# The formation energy, minimum optical phonon frequency and maximum zone-centre phonon frequency without LO shift of crystals of space group I-42m

This table gives 7 crystals of space group I-42m and their formation energy, minimum optical phonon frequency and maximum zone-centre phonon frequency without LO shift. All values come from SevenNet-0 calculations run in SevenNet 0.13.0.

```
crystal	formation energy (eV/atom)	min. optical phonon at Γ (cm⁻¹)	max. phonon at Γ, no LO shift (cm⁻¹)
Na2CaSiO4	-2.446	93.52	852
ZnAg2GeS4	-0.369	50.84	326
Zr3HfS8	-1.391	43.07	331
ZrAl2PbSe6	-0.656	-124.23	310
NaTi2BiO6	-2.436	-162.01	770
InAgSn2O6	-1.243	-201.78	753
BaSc2HfO6	-3.253	-221.70	699
```

ZnAg2GeS4 has the highest formation energy in the table (-0.369 eV/atom). The lowest belongs to BaSc2HfO6 (-3.253 eV/atom). The table shows a tendency. The higher the maximum zone-centre phonon frequency without LO shift, the lower the formation energy, in most cases.

Compare NaTi2BiO6 and BaSc2HfO6. The maximum zone-centre phonon frequency without LO shift is 770 cm⁻¹ for NaTi2BiO6 and 699 cm⁻¹ for BaSc2HfO6. The formation energy is -2.436 eV/atom for NaTi2BiO6 and -3.253 eV/atom for BaSc2HfO6. So NaTi2BiO6 has the higher maximum zone-centre phonon frequency without LO shift but the higher formation energy. The mean formation energy is -2.345 eV/atom for the 4 crystals that contain oxygen. It is -0.805 eV/atom for the rest. An imaginary phonon frequency appears in the table as a negative value. Where one occurs, the structure is not stable in its present form.